Values of ionisation energy and minimum direct gap for films that contain gallium

Listed are 8 films that contain gallium with their ionisation energy and minimum direct gap, each calculated with rev-vdW-DF2 in CP2K. Structural relaxation had been carried out separately, with PBEsol.

\begin{tabular}{lrrrr}
\hline
crystal & crystal structure & film & ionisation energy (eV) & minimum direct gap (eV) \\
\hline
Al2GaAs2P(11-20) & P3m1 & 4.0 Å & 5.776 & 2.076 \\
GaCuSe2(110) & I-42d & 4.0 Å & 5.663 & 1.800 \\
Ga2SeS2(010) & Cc & 9.8 Å & 6.083 & 1.432 \\
GaInS2(100) & Pmn2\_1 & 7.5 Å & 5.883 & 1.410 \\
Ga3AlN4(11-20) & P3m1 & 4.7 Å & 5.744 & 1.385 \\
Al2Ga3Sb4As(010) & Cm & 8.6 Å & 4.727 & 0.884 \\
AlGaIn3P5(010) & Imm2 & 6.0 Å & 5.402 & 0.702 \\
GaInO3(001) & C2/m & 17.7 Å & 6.751 & 0.604 \\
\hline
\end{tabular}

In this table, the ionisation energy and the minimum direct gap show no clear connection. Although the ionisation energy of Al2GaAs2P(11-20) (5.776 eV) is close to that of Ga3AlN4(11-20) (5.744 eV), their minimum direct gap differs clearly: 2.076 eV against 1.385 eV.